## Calculated density of states near the Fermi level and work function of films with (001) faces

The table below lists the calculated density of states near the Fermi level and work function of 10 films with (001) faces. All values were obtained with r2SCAN in GPAW. The crystal structures used here had been relaxed beforehand with a different method, PBEsol.

| crystal | crystal structure | film | DOS within 0.2 eV of the Fermi level (states/eV per atom) | work function (eV) |
|---|---|---|---|---|
| YSe(001) | rock salt | 14.2 Å | 0.4 | 2.62 |
| TiSi2(001) | – | 7 Å, Si at the surface | 0.4 | 4.49 |
| WSi2(001) | – | 8 Å, Si at the surface | 0.5 | 4.62 |
| Ta3Nb2C5(001) | – | 11 Å, Nb at the surface | 0.3 | 3.54 |
| HfC(001) | – | 12 Å, Hf at the surface | 0.1 | 4.18 |
| HfTi2C3(001) | – | 13 Å, Hf at the surface | 0.2 | 4.09 |
| NiS2(001) | Pa-3 | 11.0 Å | 0.6 | 5.00 |
| MoSi(001) | P2_13 | 9.7 Å | 0.7 | 4.11 |
| YBi(001) | rock salt | 15.6 Å | 0.1 | 3.98 |
| W2Mo5(001) | C2/m | 5.2 Å | 1.1 | 3.85 |

The data give no clear sign that the density of states near the Fermi level depends on the work function in this set.